We calculated the energy above the bulk and layer spacing of 9 sheets that contain molybdenum. The method was r2SCAN+D3(BJ)-ATM, and the runs were done in the unnamed code.

| crystal | form | energy above the bulk (J/m²) | layer spacing (Å) |
|---|---|---|---|
| CdMoTeO6 | 2 layers | 0.48 | 9.052 |
| MoTeSe | 3 layers | 0.31 | 7.027 |
| WMoSe4 | 2 layers | 0.33 | 6.601 |
| MoSeS | 4 layers | 0.31 | 6.490 |
| MoPBr | 2 layers | 0.80 | 6.430 |
| NbMoSe4 | 3 layers | 0.39 | 6.412 |
| NbReMoS6 | 2 layers | 0.32 | 6.251 |
| MoS2 | 2 layers | 0.32 | 6.243 |
| ReMoS4 | 4 layers | 0.34 | 6.193 |

The layer spacing and the energy above the bulk do not track each other here. Knowing one tells you little about the other. Take the 4 crystals that contain sulfur as one group. Their energy above the bulk averages 0.32 J/m². Everything else averages 0.46 J/m². MoSeS and MoPBr almost match in layer spacing: 6.490 Å against 6.430 Å. In energy above the bulk they differ clearly: 0.31 J/m² against 0.80 J/m².